**A look at Young's modulus and transverse speed of sound across crystals of four elements**

Below you'll find the Young's modulus and transverse speed of sound of 14 crystals of four elements. Everything was calculated in MACE at the MACE-MPA-0 level.

```
crystal      structure  Young's modulus (GPa)  transverse speed of sound (km/s)
Na5InSe2S2        P2_1                   24.6                               1.8
La10Sn6ICl       P-31m                   65.3                               2.0
HoGa3Cd2Co       P-4m2                   98.0                               2.2
Mg2Zn9SnO12       P31m                   68.7                               2.2
ZrNbPb2O6        Fm-3m                  121.9                               2.4
La2AlGa3Ni2       Amm2                  104.6                               2.5
ZrHf3Si2C2          Pm                  194.4                               2.7
NiPdSiGe        Pmc2_1                  151.2                               2.7
Ca6SnPbO2        Fm-3m                  100.2                               3.1
Lu3Y3Ta2O14         C2                  206.7                               3.2
SrHf2PbO6        Fm-3m                  234.8                               3.3
Al4CoNi3Si4     P2_1/m                  133.3                               3.3
HfTiNb2O8         Cmm2                  196.6                               3.4
Na8TiSn3O12         C2                  129.0                               3.5
```

In most cases, a crystal with a higher Young's modulus also has a higher transverse speed of sound. It doesn't hold for Lu3Y3Ta2O14 compared with Na8TiSn3O12. Its Young's modulus is higher (206.7 GPa against 129.0 GPa), yet its transverse speed of sound, at 3.2 km/s, is lower than that of Na8TiSn3O12, at 3.5 km/s. Averaged over the 3 crystals that contain hafnium, Young's modulus comes to 208.6 GPa. For all the others it's 109.4 GPa. Of all the crystals listed, SrHf2PbO6 comes out with the highest Young's modulus, 234.8 GPa, while Na5InSe2S2 has the lowest, 24.6 GPa.